# Volume per atom and formation energy across a set of crystals that contain iodine

Here we look at 7 crystals that contain iodine. For each one, the volume per atom and formation energy were computed with MACE-MPA-0, using MACE 0.3.16, and the results are collected in the table.

```
crystal      structure  volume per atom (Å³)  formation energy (eV/atom)
Cu2ICl            R-3m                  20.3                       -0.14
Na2ICl            R-3m                  29.0                       -1.63
LiAg3I4           C2/m                  29.1                       -0.56
NaLaBiI         P4/mmm                  36.0                       -1.09
Rb2SnI6         P2_1/c                  46.4                       -1.04
Li6Se2ICl       P4/mmm                  23.0                       -1.23
K4Na4I3ClO2       Amm2                  30.8                       -1.40
```

Start by finding the ends of the range. Cu2ICl has the highest formation energy in the table, -0.14 eV/atom, and Na2ICl has the lowest formation energy, -1.63 eV/atom. Knowing the volume per atom of a crystal in this table tells you little about its formation energy.